This table collects r2SCAN results for the formation energy and volume per atom of 15 crystals of space group R3m. I performed the calculations with the unnamed code. I list the mean atomic mass for reference. It follows from the chemical formula rather than from the calculations.

| crystal | formation energy (eV/atom) | volume per atom (Å³) | mean atomic mass (u) |
|---|---|---|---|
| ZnPbTeSe | -0.4857 | 33.9 | 119.8 |
| NiIrRu2Si8 | -0.3623 | 14.5 | 56.5 |
| ZnCdO2 | -1.3440 | 13.9 | 52.4 |
| AlIn4N5 | -0.3115 | 14.5 | 55.6 |
| CdGeAsP | 0.0380 | 24.5 | 72.7 |
| In5Sb2P3 | -0.2641 | 29.4 | 91.1 |
| AlBSb2 | 0.2383 | 23.7 | 70.3 |
| AlGa2InP4 | -0.5141 | 21.7 | 50.6 |
| Mg2Cd2HgTe5 | -0.6864 | 34.7 | 111.2 |
| Ga2InB2Sb5 | 0.2031 | 25.6 | 88.5 |
| ZrVWC2 | -0.4684 | 12.2 | 70.0 |
| Ti2InNi2P | -0.6184 | 15.4 | 59.8 |
| Sc3ZnGaCdO8 | -2.8193 | 12.1 | 36.5 |
| TiWCO | -1.1910 | 10.5 | 64.9 |
| Ga4InAs4N | -0.3407 | 21.2 | 70.7 |

As a rule, though not without exceptions, the crystals with a higher mean atomic mass are also those whose volume per atom is larger. An exception: ZrVWC2 has a higher mean atomic mass than AlGa2InP4 (70.0 u against 50.6 u), yet its volume per atom of 12.2 Å³ is smaller than the 21.7 Å³ of AlGa2InP4.